So far, 12 films that contain nickel have been calculated with LDA in GPAW, and their surface energy and mean nearest-neighbour distance are listed in the table.

| crystal | crystal structure | film | surface energy (J/m²) | mean nearest-neighbour distance (Å) |
|---|---|---|---|---|
| NbNiSi(110) | half-Heusler | 9.8 Å | 2.132 | 2.353 |
| Co2NiGe2(11-20) | P3m1 | 7.7 Å | 1.865 | 2.314 |
| K2NiAs2(100) | Cmcm | 6.4 Å | 0.313 | 2.596 |
| Ni2SiGe(010) | P2_1/m | 8.4 Å | 2.051 | 2.245 |
| NiPtGe2(100) | Pmn2_1 | 5.3 Å | 1.629 | 2.346 |
| FeNi4(001) | Immm | 6.1 Å | 2.978 | 2.350 |
| NiPdSi2(010) | Pmn2_1 | 10.7 Å | 2.049 | 2.311 |
| NiSe(10-10) | NiAs type | 9.4 Å | 0.758 | 2.404 |
| NiAs2(100) | Pnnm | 9.3 Å | 1.611 | 2.261 |
| NiGe(010) | Pnma | 6.9 Å | 1.872 | 2.295 |
| NiPdSiGe(010) | Pmn2_1 | 11.1 Å | 1.738 | 2.336 |
| MnAl2Ni(110) | P4/mmm | 5.9 Å | 2.174 | 2.422 |

Here, surface energy seems unrelated to mean nearest-neighbour distance. For FeNi4(001) and NiPdSiGe(010), the mean nearest-neighbour distance is about the same (2.350 Å, 2.336 Å), while the surface energy differs clearly (2.978 J/m², 1.738 J/m²).